Computed band gaps for crystals of four elements

For 7 crystals of four elements I have computed the band gaps with TPSS, using VASP. The results are collected in the table below. The atomic positions and cell shapes are those obtained by an earlier relaxation with PBEsol. The column of mean atomic masses stands apart from the others: its values follow from the composition alone.

| crystal | band gap (eV) | mean atomic mass (u) |
|---|---|---|
| GaTlTeSe (Cm) | 0.00 | 120 |
| Ti2TaC2N (P-3m1) | 0.00 | 52 |
| AgAu2Pd2Pt (Amm2) | 0.00 | 152 |
| KYCdN2 (P-4m2) | 0.30 | 54 |
| Bi4BrNO4 (C2/m) | 0.57 | 99 |
| Al2GaSbAs2 (Imm2) | 1.10 | 66 |
| Cs4TaGaCl12 (R-3m) | 1.32 | 67 |

The mean band gap is 0.81 eV for the 3 crystals that contain gallium and 0.22 eV for all the others. I can see no clear relation between mean atomic mass and band gap in this table.